The table lists the effective electron mass and minimum direct gap of 7 crystals that contain titanium, calculated with PBE+U in Quantum ESPRESSO. The geometries used here came from an earlier relaxation with r2SCAN.

| crystal | structure | electron mass (mₑ) | minimum direct gap (eV) |
|---|---|---|---|
| Ba2ZrTiO6 | Fm-3m | 0.646 | 2.537 |
| Sc2TiPbO6 | R32 | 1.820 | 2.034 |
| Ba2HfTiO6 | Fm-3m | 0.691 | 2.634 |
| Ba2TiPbO6 | Fm-3m | 0.363 | 1.458 |
| BaSc2TiO6 | R32 | 1.083 | 2.331 |
| SrSc2TiO6 | R32 | 1.126 | 2.393 |
| Ba2TiSnO6 | Fm-3m | 0.464 | 2.822 |

In this set, the minimum direct gap did not follow the effective electron mass in any recognisable pattern. The smallest minimum direct gap in the table belonged to Ba2TiPbO6 (1.458 eV), the largest to Ba2TiSnO6 (2.822 eV).